The following table reports calculated shear modulus, formation energy and Poisson's ratio for 12 crystals that contain oxygen. The calculations were made with MACE-MPA-0, and MACE was used throughout.

| crystal | shear modulus (GPa) | formation energy (eV/atom) | Poisson's ratio |
|---|---|---|---|
| TiSn3O8 (C222) | 50 | -2.1005 | 0.343 |
| Cu2GeSnO6 (R3) | 51 | -1.2366 | 0.369 |
| Li3AlGaInO6 (Cm) | 70 | -2.2324 | 0.246 |
| MgZrAl2O6 (P4/mmm) | 123 | -2.7809 | 0.236 |
| Ba2TiRuO6 (Fm-3m) | 85 | -2.5686 | 0.283 |
| ZnTeO4 (Pnma) | 19 | -1.1398 | 0.326 |
| KZr2AlO6 (Fm-3m) | 56 | -2.3506 | 0.321 |
| HfO2 (Pbca) | 72 | -3.7256 | 0.320 |
| NbO2 (fluorite) | 62 | -2.4165 | 0.396 |
| TiRu2BiO6 (R3) | 22 | -1.5372 | 0.443 |
| Sr2TiRuO6 (P4/mbm) | 66 | -2.6134 | 0.318 |
| NbOsO4 (Cmmm) | 41 | -1.7937 | 0.411 |

- The highest shear modulus in the table belongs to MgZrAl2O6 (123 GPa). The lowest is that of ZnTeO4 (19 GPa).
- In general, a higher formation energy is accompanied by a lower shear modulus, though the relation is not strict.
- An exception is found in Cu2GeSnO6 and NbOsO4. The formation energy of Cu2GeSnO6 is higher (-1.2366 eV/atom against -1.7937 eV/atom), but its shear modulus, at 51 GPa, is higher than that of NbOsO4, at 41 GPa.
- Taking separately the 3 crystals that contain aluminium, one obtains a mean shear modulus of 83 GPa. The remaining crystals give 52 GPa.